The table covers 7 crystals of space group I-42m that contain selenium. Its columns give the formation energy, maximum zone-centre phonon frequency without LO shift and lattice parameter a, as calculated with r2SCAN in GPAW.

| crystal | formation energy (eV/atom) | max. phonon at Γ, no LO shift (cm⁻¹) | a (Å) |
|---|---|---|---|
| InCd2AgSe4 | -0.643 | 205.29 | 6.14 |
| InCd2AuSe4 | -0.565 | 205.54 | 6.12 |
| Cu2ZnSnSe4 | -0.474 | 227.22 | 5.69 |
| ZnCu2GeSe4 | -0.437 | 267.65 | 5.58 |
| Mg2AlAgSe4 | -1.107 | 356.91 | 6.00 |
| NaMg2AlSe4 | -1.334 | 360.61 | 6.26 |
| AlGaIn2Se4 | -0.690 | 375.88 | 8.13 |

The lattice parameter a and the formation energy tend to move in opposite directions. A larger lattice parameter a usually goes with a lower formation energy. InCd2AgSe4 and Mg2AlAgSe4 are an exception. InCd2AgSe4 has the larger lattice parameter a (6.14 Å against 6.00 Å). Yet its formation energy is higher, at -0.643 eV/atom against -1.107 eV/atom. The mean lattice parameter a is 6.80 Å for the 3 crystals that contain indium. It is 5.88 Å for the rest.